Below are the mean nearest-neighbour distance and density of 6 crystals of space group Pm-3n that contain vanadium. They were calculated, not measured. The method was HSE06, and the program was the unnamed code. The mean atomic mass is not a result of the calculations. It follows from the formula.

| crystal | mean nearest-neighbour distance (Å) | mean atomic mass (u) | density (g/cm³) |
|---|---|---|---|
| V3Al | 2.453 | 44.95 | 5.5 |
| V | 2.437 | 50.94 | 6.4 |
| V3Ge | 2.428 | 56.36 | 7.1 |
| V3Ni | 2.375 | 52.88 | 7.2 |
| V3Co | 2.362 | 52.94 | 7.3 |
| V3Sn | 2.528 | 67.88 | 7.6 |

In most pairs of crystals, the one with the higher density also has the higher mean atomic mass. V3Ni and V3Ge go against this tendency. V3Ni has the higher density, 7.2 g/cm³ against 7.1 g/cm³. Yet its mean atomic mass is lower, 52.88 u against 56.36 u. Mean atomic mass and volume per atom determine the density. Their quotient, in u per Å³, times 1.6605 yields the density in g/cm³. V3Sn has the highest density of the table, 7.6 g/cm³. V3Al has the lowest, 5.5 g/cm³.